## Table of computed band gaps for crystals that contain oxygen

Below we give the band gaps for 11 crystals that contain oxygen, as calculated with PBE0+D3(BJ)-ATM in the unnamed plane-wave code. The crystal structures come from a prior relaxation with PBE. We derive the mean atomic mass from each formula, independently of the calculations.

\begin{tabular}{lrrr}
\hline
crystal & structure & band gap (eV) & mean atomic mass (u) \\
\hline
ScPO4 & I4\_1/amd & 7.36 & 23 \\
ZrHfO4 & P-4m2 & 6.68 & 56 \\
BaSrHf2O6 & Pmm2 & 5.97 & 68 \\
ZrZnO3 & C2/m & 5.73 & 41 \\
GeSe2O6 & P2\_1/c & 5.47 & 36 \\
SnSe2O6 & P2\_1/c & 5.24 & 41 \\
TiSe2O6 & P2\_1/c & 4.70 & 34 \\
ZrTiZn2O6 & C2/m & 4.60 & 37 \\
BaSrTi2O6 & Pm & 4.51 & 42 \\
BaSrCa2Ti4O12 & I4/mmm & 4.00 & 34 \\
Zn3CdO4 & P3m1 & 2.37 & 47 \\
\hline
\end{tabular}

The band gap ranges from 2.37 eV for Zn3CdO4 to 7.36 eV for ScPO4. The entries do not reveal a consistent dependence of the mean atomic mass on the band gap. The 3 crystals that contain zinc have a mean band gap of 4.23 eV, and the remaining ones a mean band gap of 5.49 eV.